For 10 crystals that contain oxygen, the minimum direct gaps were calculated with r2SCAN, using VASP, and are listed below. Before these calculations, all structures had been relaxed with PBE. The column of mean atomic mass is derived from the formula alone.

| crystal | structure | minimum direct gap (eV) | mean atomic mass (u) |
|---|---|---|---|
| Sr2HfSnO6 | Fm-3m | 4.50 | 57 |
| ZrHfGe2O6 | P4/mmm | 1.68 | 51 |
| LaAlO3 | Cm | 4.01 | 43 |
| HfSn2Pb3O9 | P4/mmm | 2.80 | 79 |
| Ba2Br2O | Cmmm | 3.57 | 90 |
| YScTa2O8 | C2 | 4.38 | 52 |
| ZnSnO2 | I4mm | 1.55 | 54 |
| Na6PbO5 | I4mm | 1.54 | 35 |
| ZrFe2PbO6 | R3 | 1.58 | 51 |
| ZnSO4 | F-43m | 4.93 | 27 |

The minimum direct gap is largest for ZnSO4, at 4.93 eV, and smallest for Na6PbO5, at 1.54 eV. In this set, the mean atomic mass does not follow the minimum direct gap in any clear way. The 3 crystals that contain lead have a mean minimum direct gap of 1.97 eV, the others a mean of 3.52 eV.

Not all of these crystals are necessarily possible to make. Calculations of this type cannot decide that, and some exist only on paper.